# Point defects in crystals that contain magnesium: change in volume per atom and distance to the site's neighbours

Calculations with PET-OMAD-S in UPET give the change in volume per atom and distance to the site's neighbours of the 11 point defects in crystals that contain magnesium listed in the table below.

| crystal | crystal structure | defect | change in volume (%) | mean distance to neighbours (Å) |
|---|---|---|---|---|
| MgPb2 | P-6m2 | Sb-doped, cell of 24 atoms | -0.402 | 3.3022 |
| Mg10InAs | Amm2 | 5% Cd | -0.604 | 3.1143 |
| MgAl | P2/m | 5.56% Li | -0.561 | 3.0634 |
| BaMg2Bi2 | P-3m1 | 16.7% Sn | -0.557 | 2.8834 |
| MgHg4Te5 | I-4m2 | In-doped, cell of 30 atoms | 0.624 | 2.8249 |
| Mg3Sb2As2P2 | Cmm2 | 12.5% Si | 0.015 | 2.7840 |
| MgHfP2 | R-3m | Ge-doped, cell of 28 atoms | 0.657 | 2.7033 |
| Mg2Si2AsP3 | C2 | Bi-doped, cell of 64 atoms | 0.916 | 2.6924 |
| Mg2Zn2TeS3 | Amm2 | Al-doped, cell of 32 atoms | 0.650 | 2.3811 |
| MgZnO2 | P3m1 | 5.56% F | 1.544 | 2.1798 |
| MgZn5O6 | R3 | Al-doped, cell of 48 atoms | -0.233 | 1.8011 |

The largest distance to the site's neighbours in the table belongs to Sb-doped MgPb2 (3.3022 Å), the smallest to Al-doped MgZn5O6 (1.8011 Å). The distance to the site's neighbours tends to run against the change in volume per atom. Crystals whose change in volume per atom is larger mostly show a smaller distance to the site's neighbours, though not in every case. Ge-doped MgHfP2 is an exception: its change in volume per atom is larger than that of Al-doped MgZn5O6 (0.657 % against -0.233 %), yet its distance to the site's neighbours is larger, 2.7033 Å against 1.8011 Å. Averaged over the 3 crystals that contain zinc, the distance to the site's neighbours comes to 2.1207 Å, compared with 2.9210 Å for the rest.